This section reports calculated elastic constant C13, density and elastic constant C44 for 8 crystals of space group P6_3/mmc. All values were obtained with SevenNet-0 as implemented in SevenNet.

| crystal | C13 (GPa) | density (g/cm³) | C44 (GPa) |
|---|---|---|---|
| LiTaTe2 | 35 | 7.9 | 19 |
| Zr2TiC | 76 | 5.8 | 16 |
| ZnAl3 | 53 | 3.7 | 12 |
| TiNi2Sb | 112 | 8.0 | 18 |
| NaFeSn | 26 | 5.4 | 12 |
| Na2S | 18 | 2.1 | 17 |
| Zr2InC | 95 | 6.9 | 41 |
| CrMo2N | 165 | 8.8 | 5 |

Crystals with a higher elastic constant C13 tend to have a higher density as well, although the relation is not strict. The tendency does not hold for Zr2TiC and LiTaTe2: with 76 GPa the elastic constant C13 of Zr2TiC is higher than the 35 GPa of LiTaTe2, while the density of Zr2TiC, 5.8 g/cm³, is lower than that of LiTaTe2, 7.9 g/cm³. At the two ends of the range in density are Na2S, with 2.1 g/cm³, and CrMo2N, with 8.8 g/cm³.